Films with (100) faces: work function and mean nearest-neighbour distance

For 14 films with (100) faces, the table gives the work function and mean nearest-neighbour distance as LDA calculations in the unnamed plane-wave code yield them.

```
crystal           crystal structure                     film  work function (eV)  mean nearest-neighbour distance (Å)
V2CuO6(100)                     P-1                   10.0 Å               6.477                               1.7182
MnO2(100)                      Pnma                    9.0 Å               6.780                               1.8125
Co3Pd2PtSO5(100)                  –   13 Å, S at the surface               5.517                               1.9033
TiIrO4(100)                    Cmmm                    9.5 Å               6.162                               1.9045
Si2Ge3C(100)                   Imm2                    5.5 Å               5.115                               2.0443
Hf4CN2(100)                  I4/mmm                   11.2 Å               3.232                               2.1905
AlNi3Ge2(100)                     –   8 Å, Al at the surface               4.399                               2.3106
Ni2SiGe(100)                   P2_1                   13.6 Å               4.821                               2.3135
Cu3Pt(100)                     P2/m                    4.2 Å               5.588                               2.4280
YIr2Si2(100)                 I4/mmm                    6.0 Å               4.696                               2.4673
ZrTi2Ta3Si6(100)                  –  10 Å, Zr at the surface               4.109                               2.5531
TaRe(100)                      Cmmm                    7.9 Å               4.317                               2.6187
TaW(100)                       Cmmm                    6.4 Å               4.313                               2.6230
La3Sn7(100)                    Cmmm                    6.8 Å               3.948                               3.1515
```

V2CuO6(100) has the smallest mean nearest-neighbour distance of the set and La3Sn7(100) the largest, with 1.7182 Å and 3.1515 Å. As a rule, the crystals with the larger mean nearest-neighbour distance show the smaller work function. Compare YIr2Si2(100) with Hf4CN2(100): the mean nearest-neighbour distance of YIr2Si2(100), 2.4673 Å, exceeds that of Hf4CN2(100), 2.1905 Å, yet the work function of YIr2Si2(100), 4.696 eV, is larger than the 3.232 eV of Hf4CN2(100). Another pair runs against the tendency. Although Cu3Pt(100) shows the larger mean nearest-neighbour distance (2.4280 Å, compared with 2.0443 Å for Si2Ge3C(100)), its work function of 5.588 eV is larger than that of Si2Ge3C(100) (5.115 eV).